We calculated the net spin moment per atom and formation energy of 15 crystals that contain vanadium with PBE. The calculations used VASP 6.6.1. The table gives the results. The mean atomic mass follows directly from the composition. It is not computed.

```json
[
  {"crystal": "HfTiVCo9", "structure": "R3m", "net moment per atom (μB)": 0.620, "mean atomic mass (u)": 67.3, "formation energy (eV/atom)": -0.196},
  {"crystal": "Li2VTe2", "structure": "P-4m2", "net moment per atom (μB)": 0.600, "mean atomic mass (u)": 64.0, "formation energy (eV/atom)": -0.547},
  {"crystal": "Nb3V3ZnFe5", "structure": "R3m", "net moment per atom (μB)": 0.569, "mean atomic mass (u)": 64.7, "formation energy (eV/atom)": -0.076},
  {"crystal": "V2CrFe2Si3", "structure": "Ibam", "net moment per atom (μB)": 0.459, "mean atomic mass (u)": 43.7, "formation energy (eV/atom)": -0.415},
  {"crystal": "Zr3V", "structure": "Fm-3m", "net moment per atom (μB)": 0.432, "mean atomic mass (u)": 81.2, "formation energy (eV/atom)": 0.170},
  {"crystal": "VSnPbC", "structure": "P3m1", "net moment per atom (μB)": 0.429, "mean atomic mass (u)": 97.2, "formation energy (eV/atom)": 0.748},
  {"crystal": "YVO3", "structure": "P6_3/mmc", "net moment per atom (μB)": 0.364, "mean atomic mass (u)": 37.6, "formation energy (eV/atom)": -2.874},
  {"crystal": "TaVO4", "structure": "P-4m2", "net moment per atom (μB)": 0.333, "mean atomic mass (u)": 49.3, "formation energy (eV/atom)": -2.454},
  {"crystal": "Ca5V2Bi6", "structure": "Pbam", "net moment per atom (μB)": 0.269, "mean atomic mass (u)": 119.7, "formation energy (eV/atom)": -0.402},
  {"crystal": "Mg2VMnO6", "structure": "P4/mmm", "net moment per atom (μB)": 0.262, "mean atomic mass (u)": 25.0, "formation energy (eV/atom)": -1.979},
  {"crystal": "NbVMn", "structure": "Imma", "net moment per atom (μB)": 0.197, "mean atomic mass (u)": 66.3, "formation energy (eV/atom)": -0.177},
  {"crystal": "HfVO4", "structure": "Pc", "net moment per atom (μB)": 0.167, "mean atomic mass (u)": 48.9, "formation energy (eV/atom)": -2.909},
  {"crystal": "NbV2IrO8", "structure": "C2/m", "net moment per atom (μB)": 0.164, "mean atomic mass (u)": 42.9, "formation energy (eV/atom)": -2.068},
  {"crystal": "Zr2VCN2", "structure": "Immm", "net moment per atom (μB)": 0.046, "mean atomic mass (u)": 45.6, "formation energy (eV/atom)": -1.186},
  {"crystal": "TiV4Zn3", "structure": "Ibam", "net moment per atom (μB)": 0.000, "mean atomic mass (u)": 56.0, "formation energy (eV/atom)": 0.131}
]
```

For formation energy, VSnPbC stands at the top with 0.748 eV/atom. HfVO4 stands at the bottom with -2.909 eV/atom. A trend links the two properties. When the mean atomic mass is higher, the formation energy is usually higher as well. An exception is Ca5V2Bi6. Its mean atomic mass of 119.7 u is higher than the 56.0 u of TiV4Zn3. Its formation energy of -0.402 eV/atom is lower than the 0.131 eV/atom of TiV4Zn3.

Some of these crystals exist only on paper. The calculations do not show whether all of them can be made.